Band gap, Young's modulus and elastic constant C33 computed for crystals that contain rubidium

Table 1 gives calculated values of band gap, Young's modulus and elastic constant C33 for 10 crystals that contain rubidium. The calculations used PBEsol and were run in Quantum ESPRESSO 7.5.

```
crystal,band gap (eV),Young's modulus (GPa),C33 (GPa)
CsRbICl (P4mm),4.1,12,13.4
RbAlH4 (I-4m2),3.7,6,14.9
CsRbI2 (P-3m1),3.8,11,19.2
CsRbSnF6 (P3m1),5.5,28,31.6
RbAgS (P4/nmm),0.6,38,40.7
RbC8 (P6/mmm),0.0,172,44.2
RbLaS2 (R-3m),2.5,58,61.1
RbCu4S3 (P4/mmm),0.0,63,71.2
Rb2PdC2 (P-3m1),1.5,39,253.7
Rb2TaNbO6 (P4/mmm),1.5,315,414.3
```

Rb2TaNbO6 shows the highest Young's modulus in the table, with 315 GPa. RbAlH4 lies at the other end, with 6 GPa. Where the elastic constant C33 is higher, the Young's modulus is usually higher as well. One exception concerns Rb2PdC2 and RbC8. Of the two, Rb2PdC2 has the higher elastic constant C33, at 253.7 GPa compared with 44.2 GPa. Its Young's modulus of 39 GPa is nevertheless lower than the 172 GPa found for RbC8.